The table lists the outward shift of the neighbours and defect formation energy of 9 point defects in crystals that contain hafnium, calculated with PBEsol in VASP 6.6.1.

| crystal | crystal structure | defect | mean outward shift of neighbours (Å) | defect formation energy (eV) |
|---|---|---|---|---|
| HfWO4 | P4/mmm | Hf-on-W antisite, cell of 24 atoms | 0.0 | -6.1 |
| Hf5CN4 | I4/m | C-on-N antisite, cell of 30 atoms | 0.0 | 1.6 |
| HfAl8Co4 | I4/mmm | Co-on-Al antisite (next to 6 Al and 4 Co), cell of 26 atoms | -0.1 | 0.5 |
| HfTaC2 | R-3m | Hf vacancy, cell of 27 atoms | 0.1 | 6.6 |
| Hf2CN | P2/m | Hf vacancy (site 1 of 4), cell of 23 atoms | 0.1 | 5.8 |
| ZrHfAl4C5 | R3m | Al vacancy (site 1 of 4), cell of 32 atoms | 0.1 | 5.9 |
| HfNbCN | R3m | Nb-on-Hf antisite, cell of 28 atoms | 0.0 | 1.2 |
| Hf3Ti4TaSi8 | Pm | Ti vacancy (site 3 of 4), cell of 31 atoms | 0.0 | 3.4 |
| Ca6HfO8 | Fm-3m | Ca vacancy, cell of 29 atoms | 0.1 | 8.8 |

In most cases, a crystal with a larger outward shift of the neighbours also has a higher defect formation energy. Against this tendency, the Hf-on-W antisite in HfWO4 has a larger outward shift of the neighbours than the Co-on-Al antisite in HfAl8Co4 (0.0 Å against -0.1 Å) and still a lower defect formation energy (-6.1 eV against 0.5 eV). For the defect formation energy, the extremes are the Ca vacancy in Ca6HfO8 at 8.8 eV and the Hf-on-W antisite in HfWO4 at -6.1 eV. Defect energies in this section assume neutral defects and atoms exchanged with the pure elements.